For 13 crystals of space group Cmmm, the densities of states near the Fermi level listed here come from calculations with LDA, carried out in Elk. The geometry of each crystal came from an earlier relaxation with r2SCAN, a method other than the one used for the values here. The mean atomic mass does not come from the calculations at all but simply from the composition in the formula.

```
crystal   mean atomic mass (u)  DOS within 0.2 eV of the Fermi level (states/eV per atom)
TiAl3                       32                                                      0.568
TiVSi2                      39                                                      0.654
NbAl3                       43                                                      0.518
IrRuO4                      60                                                      0.469
TaAl3                       65                                                      0.495
TiMo7                       90                                                      0.719
In3Ni2Pd                    95                                                      0.504
NbMo3                       95                                                      0.517
NbRu                        97                                                      1.051
TaMo                       138                                                      0.723
WMo                        140                                                      0.544
TaRu                       141                                                      0.878
RuW                        142                                                      0.481
```

In this set of crystals, the density of states near the Fermi level does not appear to depend in any clear way on the mean atomic mass. The density of states near the Fermi level spans a range from 0.469 states/eV per atom for IrRuO4 up to 1.051 states/eV per atom for NbRu. WMo and TaRu are almost identical in mean atomic mass, at 140 u and 141 u, yet their density of states near the Fermi level differs clearly: 0.544 states/eV per atom against 0.878 states/eV per atom.